The table below gives the calculated minimum direct gap, mean nearest-neighbour distance and density of 11 crystals that contain arsenic, obtained with TPSS in VASP 6.6.1.

| crystal | minimum direct gap (eV) | mean nearest-neighbour distance (Å) | density (g/cm³) |
|---|---|---|---|
| MgCd2AsP (P3m1) | 0.25 | 2.720 | 5.46 |
| AlBAs2 (R3m) | 0.59 | 2.196 | 4.20 |
| Ga4As3P (Pm) | 0.73 | 2.425 | 4.92 |
| Tl3AsS3 (R3m) | 1.00 | 2.615 | 6.85 |
| AlInAsP (Pmm2) | 1.13 | 2.468 | 4.18 |
| Cs3SbAsI9 (P3m1) | 1.75 | 3.177 | 4.27 |
| Al2GaAsP2 (P3m1) | 1.75 | 2.392 | 3.35 |
| Al3AsP2 (P3m1) | 2.04 | 2.399 | 2.80 |
| Cs3SbAsBr9 (P3m1) | 2.22 | 2.957 | 3.89 |
| Cs3SbAsCl9 (P3m1) | 2.71 | 2.799 | 3.09 |
| AlAsO4 (I-4) | 4.53 | 1.712 | 2.67 |

The minimum direct gap generally runs against the density: where one is higher, the other is usually smaller. Compare Tl3AsS3 and AlBAs2: 6.85 g/cm³ against 4.20 g/cm³ for the density, but 1.00 eV against 0.59 eV for the minimum direct gap, so the minimum direct gap of Tl3AsS3 is larger despite its higher density.

Whether each of these crystals can actually be made is not something these calculations show. Some exist only on paper.